## Crystals of space group R3m: minimum direct gaps

This record gives calculated minimum direct gaps for 15 crystals of space group R3m. The calculations were run in the unnamed code with B3LYP. The geometries used were taken from prior relaxations with PBEsol. No calculation was needed for the mean atomic mass, which followed from the formula.

| crystal | mean atomic mass (u) | minimum direct gap (eV) |
|---|---|---|
| ZnS | 48.7 | 3.8 |
| MgPb3Te2Se2 | 132.4 | 1.5 |
| GaInGeO4 | 45.9 | 3.4 |
| CdPb3Te2Se2 | 143.4 | 1.5 |
| Sc2Al2InN5 | 32.9 | 3.3 |
| MgGaInO4 | 39.0 | 4.2 |
| Ga2In3As2P3 | 72.7 | 1.1 |
| Al2Ga2InN5 | 37.8 | 3.5 |
| Y2Al2InN5 | 41.7 | 2.8 |
| SnPb3Te2Se2 | 144.2 | 1.1 |
| GaInCdO4 | 51.6 | 2.6 |
| Al4GaSbAs4 | 59.9 | 1.8 |
| InGaZnO4 | 44.8 | 3.3 |
| LaN3O6 | 27.7 | 4.6 |
| ZnPb3Te2Se2 | 137.5 | 1.4 |

Of the entries, 4 contain selenium. Their mean minimum direct gap was 1.4 eV, against 3.1 eV for the others. In most cases, the crystals with the larger minimum direct gap showed the lower mean atomic mass. Against the tendency, ZnS shows a larger minimum direct gap than Sc2Al2InN5 (3.8 eV vs. 3.3 eV), while its mean atomic mass is higher (48.7 u vs. 32.9 u).